Table of volume per atom and density for elemental crystals

The table lists the volume per atom and density of 11 elemental crystals, calculated with PBE in the unnamed plane-wave code.

| crystal | structure | volume per atom (Å³) | density (g/cm³) |
|---|---|---|---|
| K | C2/m | 73.8 | 0.9 |
| As | P4/mbm | 22.1 | 5.6 |
| Pt | I4/mmm | 15.9 | 20.4 |
| Pt | bcc | 15.8 | 20.5 |
| In | R32 | 30.0 | 6.3 |
| Rh | bcc | 14.5 | 11.8 |
| Si | Cmce | 17.0 | 2.7 |
| Sb | Immm | 27.2 | 7.4 |
| Na | Pnma | 38.4 | 1.0 |
| Cr | hcp | 11.9 | 7.2 |
| Ba | C2/c | 63.0 | 3.6 |

On the whole, the density is lower where the volume per atom is larger, although the tendency is not strict. An exception is seen for Pt (I4/mmm) and Cr: Pt (I4/mmm) has the larger volume per atom of the two (15.9 Å³ against 11.9 Å³), yet its density is higher (20.4 g/cm³ against 7.2 g/cm³). For Pt (I4/mmm), a larger volume per atom is found than for Cr, yet a higher density. The atoms of Pt (I4/mmm) are heavier on average, 195.08 u against 52.00 u, which fully explains this because density is mean atomic mass over volume per atom. At the ends of the range of the volume per atom stand K (73.8 Å³) and Cr (11.9 Å³).